# Films that contain manganese, calculated maximum atomic spin moment, density of states near the Fermi level and work function

The table lists maximum atomic spin moment, density of states near the Fermi level and work function for 6 films that contain manganese, calculated with PBEsol in SIESTA. The underlying structures come from a prior relaxation with LDA.

```
crystal       crystal structure                    film  max. spin moment of an atom (μB)  DOS within 0.2 eV of the Fermi level (states/eV per atom)  work function (eV)
Mn2SO3(100)                   –   9 Å, S at the surface                               2.8                                                        0.3                5.82
Mn2SeO3(100)                  –  9 Å, Se at the surface                               2.8                                                        0.4                5.31
MnRhP4(110)                P2/m                   9.7 Å                               0.6                                                        0.5                5.00
MnBi(11-20)           NiAs type                   8.3 Å                               3.7                                                        0.6                4.03
MnS(110)              rock salt                  10.1 Å                               3.7                                                        0.8                4.05
TaMnGe4(100)               C2/m                   4.1 Å                               2.5                                                        0.8                4.51
```

Of the crystals listed, Mn2SO3(100) has the largest work function (5.82 eV) and MnBi(11-20) the smallest work function (4.03 eV). In most cases, the work function decreases as the density of states near the Fermi level increases. TaMnGe4(100) departs from this. Its density of states near the Fermi level is higher than that of MnBi(11-20) (0.8 states/eV per atom against 0.6 states/eV per atom), yet its work function is larger (4.51 eV against 4.03 eV).